Computed density of states near the Fermi level and distance to the site's neighbours across point defects in crystals that contain sulfur

We report the density of states near the Fermi level and distance to the site's neighbours of 8 point defects in crystals that contain sulfur, calculated at the PBE level with Quantum ESPRESSO.

| crystal | crystal structure | defect | DOS within 0.4 eV of the Fermi level (states/eV per atom) | mean distance to neighbours (Å) |
|---|---|---|---|---|
| ScS | R-3m | 25% Ti, +3% biaxial strain in the (111) plane | 0.7 | 2.637 |
| Co3S4 | Fd-3m | 12.5% Se | 0.6 | 2.358 |
| Hf2S | P6_3/mmc | Br-doped, cell of 24 atoms | 0.5 | 2.754 |
| Nb3S2O2 | Pm | 12.5% P | 0.4 | 2.449 |
| TaWS4 | – | 12.5% Cl, sheet | 0.3 | 2.517 |
| Hg5Te4S | R3m | 25% Cl | 0.2 | 2.888 |
| InCuSeS | P3m1 | Pb-doped, cell of 36 atoms | 0.2 | 2.905 |
| Cd4Se3S | Pm-3m | 6.25% In | 0.1 | 2.800 |

The density of states near the Fermi level and the distance to the site's neighbours broadly move in opposite directions: where the density of states near the Fermi level is higher, the distance to the site's neighbours is mostly smaller. An exception appears for ScS with 25% Ti and Nb3S2O2 with 12.5% P, where ScS with 25% Ti has the higher density of states near the Fermi level (0.7 states/eV per atom against 0.4 states/eV per atom) but a larger distance to the site's neighbours (2.637 Å against 2.449 Å). We see the same departure for Br-doped Hf2S compared with TaWS4 with 12.5% Cl. The density of states near the Fermi level is higher for Br-doped Hf2S (0.5 states/eV per atom against 0.3 states/eV per atom), yet the distance to the site's neighbours is larger for Br-doped Hf2S (2.754 Å against 2.517 Å). The distance to the site's neighbours ranges from 2.358 Å for Co3S4 with 12.5% Se to 2.905 Å for Pb-doped InCuSeS.